Table of Debye temperature, volume per atom and Poisson's ratio for crystals of space group I4/mmm

The following entries cover 13 crystals of space group I4/mmm. Their Debye temperature, volume per atom and Poisson's ratio are calculated values, obtained with EAM in LAMMPS. The mean atomic mass requires no calculation beyond the formula itself.

```
crystal,elastic Debye temperature (K),mean atomic mass (u),volume per atom (Å³),Poisson's ratio
Fe2Ni5Pd,382.3,64,11.70,0.3183
Ta8W,266.9,181,17.72,0.3372
Ta8Pd,254.1,173,17.94,0.3453
Ta8Pt,248.0,183,17.89,0.3501
Fe3Ni4Pt,340.1,75,11.23,0.3517
Ta8Co,243.6,167,17.29,0.3534
Cu4Ag5,258.9,88,15.18,0.3644
Al2NiPt5,281.8,136,14.47,0.3716
CoPd8,301.9,101,14.38,0.3729
Cu2Pb,189.3,111,17.85,0.3777
Au3Pd5,218.2,140,15.55,0.3981
TiAu8,160.7,180,17.22,0.4205
ZrPt8,169.2,184,15.98,0.4297
```

There is a general tendency for the Poisson's ratio to be lower in crystals with a higher Debye temperature. One exception is CoPd8: its Debye temperature of 301.9 K is higher than the 248.0 K of Ta8Pt, but its Poisson's ratio, 0.3729, is higher than that of Ta8Pt, 0.3501. The Poisson's ratio ranges from 0.3183 for Fe2Ni5Pd to 0.4297 for ZrPt8.